Crystals that contain tin: effective electron mass, effective hole mass, bulk modulus and Debye temperature

We have now calculated the effective electron mass, effective hole mass, bulk modulus and Debye temperature for 12 crystals that contain tin, using r2SCAN in GPAW 26.7.0, and the results are collected in the table.

```
crystal              structure  electron mass (mₑ)  hole mass (mₑ)  bulk modulus (GPa)  elastic Debye temperature (K)
SnS2                     I-42d               0.373            0.69                  15                            167
KSnAs                   P6_3mc               0.111            0.36                  29                            225
KSnSb                   P6_3mc               0.096            0.30                  24                            188
Be2GeSnP4                  I-4               0.359            0.25                  85                            505
SnC                     P6_3mc               0.095            0.24                 138                            490
MgSnPbS3                  P3m1               0.309            0.24                  65                            290
SnC                zinc blende               0.091            0.19                 138                            487
In2CdSnP4                I-42m               0.072            0.17                  67                            298
SiSn                  wurtzite               0.129            0.13                  63                            337
In2CdSnAs2P2              Fmm2               0.037            0.12                  62                            268
CsSnBr3       cubic perovskite               0.128            0.06                  22                            152
CsSnI3        cubic perovskite               0.093            0.04                  18                            130
```

Be2GeSnP4 comes out on top for Debye temperature with 505 K, while CsSnI3 sits at the bottom with 130 K. Where the bulk modulus is higher, the Debye temperature is usually higher too. Compare SnC (zinc blende) with Be2GeSnP4. The bulk modulus is higher for SnC (zinc blende) (138 GPa against 85 GPa), but the Debye temperature of SnC (zinc blende) is lower (487 K against 505 K).